## Survey of outward shift of the neighbours, density of states near the Fermi level and maximum shift of a host atom across point defects in crystals that contain platinum

Calculations with PBEsol in the unnamed plane-wave code provided the outward shift of the neighbours, density of states near the Fermi level and maximum shift of a host atom of 12 point defects in crystals that contain platinum, which are presented in the following table.

| crystal | crystal structure | defect | mean outward shift of neighbours (Å) | DOS within 0.4 eV of the Fermi level (states/eV per atom) | max. shift of a host atom (Å) |
|---|---|---|---|---|---|
| PdPtGe2 | P2_1 | Pt-on-Ge antisite (7-fold site), cell of 32 atoms | 0.13 | 0.36 | 0.6 |
| NiPt3 | Cu3Au type | Ni-on-Pt antisite, cell of 32 atoms | −0.04 | 1.48 | 0.0 |
| MnFeNiPt | P4mm | Mn vacancy, cell of 31 atoms | −0.04 | 0.90 | 0.1 |
| Al3Pt2 | P-3m1 | Al vacancy (11-fold site), −0.8% biaxial strain in the (0001) plane, cell of 44 atoms | −0.04 | 0.23 | 0.2 |
| CoCuPt2 | Pmmm | Pt vacancy, cell of 31 atoms | −0.05 | 1.00 | 0.1 |
| Fe6PdPt | P4/mmm | Pd vacancy, cell of 31 atoms | −0.07 | 1.21 | 0.1 |
| Fe6CoPt | R-3m | Pt vacancy, cell of 31 atoms | −0.07 | 0.78 | 0.2 |
| Ga3Pt2 | P-3m1 | Ga vacancy (11-fold site), cell of 29 atoms | −0.07 | 0.27 | 0.2 |
| Ti3PtSi4 | Pm | Ti vacancy (site 2 of 3), cell of 31 atoms | −0.09 | 0.56 | 0.2 |
| PdPt3Si4 | Pm | Pd vacancy, cell of 31 atoms | −0.10 | 0.25 | 0.2 |
| PtSi | Pnma | Pt vacancy, cell of 31 atoms | −0.10 | 0.25 | 0.2 |
| Ni2Pt2SiGe3 | Pm | Pt vacancy (next to 4 Ge, 4 Ni and 2 Si), cell of 31 atoms | −0.11 | 0.33 | 0.3 |

For most pairs of crystals in the table, the one with the larger maximum shift of a host atom has the lower density of states near the Fermi level. The Pt-on-Ge antisite in PdPtGe2 and the Al vacancy in Al3Pt2 go against this tendency. The Pt-on-Ge antisite in PdPtGe2 has the larger maximum shift of a host atom of the two (0.6 Å against 0.2 Å). Yet its density of states near the Fermi level is higher: 0.36 states/eV per atom against 0.23 states/eV per atom.

Another departure is seen for the Pt vacancy in Ni2Pt2SiGe3 relative to the Pd vacancy in PdPt3Si4, where a larger maximum shift of a host atom of 0.3 Å, against 0.2 Å, is accompanied by a density of states near the Fermi level that is higher (0.33 states/eV per atom as opposed to 0.25 states/eV per atom for the Pd vacancy in PdPt3Si4). Averaged over the 3 crystals that contain iron, the density of states near the Fermi level is 0.96 states/eV per atom. The remaining crystals average 0.53 states/eV per atom. The highest density of states near the Fermi level in the table belongs to the Ni-on-Pt antisite in NiPt3, with 1.48 states/eV per atom. At the other end of the range lies the Al vacancy in Al3Pt2, with 0.23 states/eV per atom.